Maximum zone-centre phonon frequency without LO shift, Debye temperature and volume per atom of crystals that contain bismuth, a worked exercise

We begin with a table of 9 crystals that contain bismuth, giving the maximum zone-centre phonon frequency without LO shift, Debye temperature and volume per atom of each as calculated with PET-MAD-S 1.6 in the program UPET 0.3.1.

```
crystal,structure,"max. phonon at Γ, no LO shift (cm⁻¹)",elastic Debye temperature (K),volume per atom (Å³)
AlGa4Bi5,I-4,270.09,192,32.191
SrCaBi,Imm2,174.95,207,36.194
AgBiF4,Pmn2_1,395.33,213,14.227
Sr2Ag2BiAs,P-6m2,165.60,219,27.547
Na2Bi2TeS3,Cm,234.39,223,26.105
AlGa3Bi3P,Cm,390.68,224,28.896
RuBi2,Pnnm,208.80,259,24.020
TaNbBi2,Imm2,229.69,265,22.934
BiVO4,Cmmm,656.69,437,12.774
```

The largest volume per atom in the table belongs to SrCaBi, at 36.194 Å³, and the smallest to BiVO4, at 12.774 Å³. As a general tendency, where the volume per atom is larger, the Debye temperature is lower. Compare AlGa3Bi3P with AgBiF4. The volume per atom of AlGa3Bi3P is larger (28.896 Å³ against 14.227 Å³), while its Debye temperature is higher (224 K against 213 K).